Crystals of space group R-3m that contain nitrogen: computed formation energy, density and volume per atom

For 6 crystals of space group R-3m that contain nitrogen, the formation energy, density and volume per atom were calculated with PBE+D3 using CP2K. The values are given below. The mean atomic mass in the table is not a result of the calculations but follows directly from the formula.

```
crystal   mean atomic mass (u)  formation energy (eV/atom)  density (g/cm³)  volume per atom (Å³)
Li7Cu2N3                 18.14                     −0.4294             2.82                  10.7
MgAl2N2                  21.26                     −1.0019             3.13                  11.3
Li7Au2N3                 40.38                     −0.3715             5.86                  11.4
MgGa2N2                  38.35                     −0.5674             5.37                  11.9
MgIn2N2                  56.39                     −0.2320             6.30                  14.9
MgTl2N2                  92.22                      0.2369             9.47                  16.2
```

In terms of formation energy, MgTl2N2 comes out on top with 0.2369 eV/atom, and MgAl2N2 at the bottom with −1.0019 eV/atom. Density and formation energy follow each other loosely: the crystals with a higher density are mostly those with a higher formation energy. An exception is found for MgAl2N2 and Li7Cu2N3: MgAl2N2 has the higher density of the two (3.13 g/cm³ against 2.82 g/cm³), yet its formation energy is lower (−1.0019 eV/atom against −0.4294 eV/atom). A steady increase in formation energy is seen when one element is replaced by the next one down its group: MgAl2N2 −1.0019 eV/atom, MgGa2N2 −0.5674 eV/atom, MgIn2N2 −0.2320 eV/atom, MgTl2N2 0.2369 eV/atom.